Change in volume per atom and maximum gap near the Fermi level for a set of fluorine-doped crystals

For 7 fluorine-doped crystals, we calculated change in volume per atom and maximum gap near the Fermi level with PBE, using VASP 6.6.1. The results are given in the following table.

```
crystal,crystal structure,defect,change in volume (%),max. gap near the Fermi level (eV)
MgAl2O4,R3m,"F-doped, cell of 28 atoms",3.26,3.82
MgZnO2,P3m1,"F-doped, cell of 36 atoms",1.88,1.50
Mg2Se3C2O3,C2,"F-doped, cell of 30 atoms",0.69,1.40
ScTa2AlO8,Imm2,"F-doped, cell of 36 atoms",0.55,2.74
PbTiO3,Cmm2,"F-doped, +1% biaxial strain in the (110) plane, cell of 30 atoms",0.42,2.25
WO3,ReO3 type,"F-doped, cell of 32 atoms",0.39,0.53
W3MoO12,Pmm2,"F-doped, cell of 32 atoms",-0.03,0.45
```

Of all entries, F-doped W3MoO12 shows the smallest change in volume per atom, -0.03 %, and F-doped MgAl2O4 the largest, 3.26 %. There is a general tendency for the change in volume per atom to be larger in crystals whose maximum gap near the Fermi level is larger.

Against this trend, F-doped ScTa2AlO8 has a larger maximum gap near the Fermi level than F-doped MgZnO2 (2.74 eV versus 1.50 eV), and still the change in volume per atom of F-doped ScTa2AlO8 is smaller: 0.55 % against 1.88 %. Crystals that contain magnesium, of which there are 3, show a mean change in volume per atom of 1.94 %, while the other crystals average 0.33 %.